The following table gives the band gaps of 15 crystals that contain oxygen. The values are results of r2SCAN calculations carried out in VASP 6.6.1. Geometries were taken from a prior relaxation with LDA. Mean atomic masses were obtained from the formulae rather than computed.

```
crystal         structure  mean atomic mass (u)  band gap (eV)
Si3SnO8              C2/m                    28            4.4
VMnO4                Cmcm                    28            0.0
Sr2TiMnO6           Fm-3m                    37            1.7
TiIn2NiO6           P-6m2                    43            0.0
Ba2Ca2HfTi3O12        P-4                    43            2.5
Hf2TiSiO8           I-4m2                    47            4.4
In2CdGeO6           P-6m2                    51            0.0
CdCuO2             P4/mmm                    52            0.0
ZrHf2TiO8           P-42m                    52            3.9
HfGeO4              I-4m2                    53            3.9
ZrHfO4             I4_1/a                    56            4.8
SrHf2ZnO6          P4/mmm                    61            0.8
BaZr2PbO6            Pmm2                    62            4.0
LuTaO4              P-4m2                    70            2.9
Hg4TeO7             F-43m                    87            0.0
```

The mean atomic mass hardly separates CdCuO2 (52 u) from HfGeO4 (53 u), yet the band gap does, at 0.0 eV and 3.9 eV. As far as this table goes, the band gap does not follow the mean atomic mass in any clear way.